Point defects in crystals that contain oxygen, gap between filled and empty levels and maximum atomic spin moment

I ran vdW-DF-cx calculations in SIESTA for 8 point defects in crystals that contain oxygen, and the table collects their gap between filled and empty levels and maximum atomic spin moment. Before these calculations, the structures had been relaxed with r2SCAN.

```json
[
  {"crystal": "LaGaO3", "crystal structure": "R-3c", "defect": "Pb-doped, cell of 40 atoms", "gap between filled and empty levels (eV)": 0.03, "max. spin moment of an atom (μB)": 0.245},
  {"crystal": "LaTaSi2O8", "crystal structure": "I-4m2", "defect": "La vacancy, cell of 47 atoms", "gap between filled and empty levels (eV)": 0.00, "max. spin moment of an atom (μB)": 0.256},
  {"crystal": "LaAlO3", "crystal structure": "R-3c", "defect": "12.5% Pb", "gap between filled and empty levels (eV)": 0.23, "max. spin moment of an atom (μB)": 0.273},
  {"crystal": "La2Si2O7", "crystal structure": "P2_1/m", "defect": "12.5% Bi", "gap between filled and empty levels (eV)": 0.62, "max. spin moment of an atom (μB)": 0.276},
  {"crystal": "SnSiO4", "crystal structure": "P2_1", "defect": "Ta-doped, cell of 24 atoms", "gap between filled and empty levels (eV)": 0.10, "max. spin moment of an atom (μB)": 0.392},
  {"crystal": "MgGeO3", "crystal structure": "R-3", "defect": "Au-doped, cell of 40 atoms", "gap between filled and empty levels (eV)": 0.00, "max. spin moment of an atom (μB)": 0.484},
  {"crystal": "ZrO2", "crystal structure": "P4_2/nmc", "defect": "Nb-doped, cell of 24 atoms", "gap between filled and empty levels (eV)": 0.00, "max. spin moment of an atom (μB)": 0.720},
  {"crystal": "LiLa2FeO6", "crystal structure": "R-3", "defect": "Ru-doped, cell of 40 atoms", "gap between filled and empty levels (eV)": 0.03, "max. spin moment of an atom (μB)": 2.269}
]
```

Knowing the gap between filled and empty levels of a crystal here tells you little about its maximum atomic spin moment.